Calculated values of the formation energy and minimum direct gap are reported for 14 crystals of space group R3c. Quantum ESPRESSO was used throughout, with PBEsol as the method.

| crystal | formation energy (eV/atom) | minimum direct gap (eV) |
|---|---|---|
| NbCuO3 | -1.9519 | 0.6 |
| NaNbSe3 | -0.7058 | 0.7 |
| NaNbS3 | -0.9279 | 0.8 |
| Ag3SbS3 | -0.1315 | 1.0 |
| In3SbS3 | -0.3713 | 1.1 |
| AlBiSe3 | -0.5210 | 1.2 |
| HfCdO3 | -2.5935 | 2.4 |
| Li3SbS3 | -0.9676 | 2.5 |
| Na3SbS3 | -0.8788 | 2.6 |
| NaNbO3 | -2.5788 | 2.7 |
| NaTaO3 | -2.7107 | 2.7 |
| YGaO3 | -2.7768 | 4.0 |
| ScGaO3 | -2.7509 | 4.0 |
| YScO3 | -3.6417 | 4.6 |

Among the crystals considered, Ag3SbS3 has the highest formation energy, at -0.1315 eV/atom, while the lowest formation energy, -3.6417 eV/atom, is obtained for YScO3. In most cases, the minimum direct gap is smaller where the formation energy is higher. This tendency does not hold for AlBiSe3 and NbCuO3. Although AlBiSe3 has the higher formation energy of the two (-0.5210 eV/atom against -1.9519 eV/atom), its minimum direct gap, 1.2 eV, is larger than that of NbCuO3, 0.6 eV. When the crystals are grouped, the 7 that contain oxygen show a mean formation energy of -2.7149 eV/atom, while the remainder show -0.6434 eV/atom.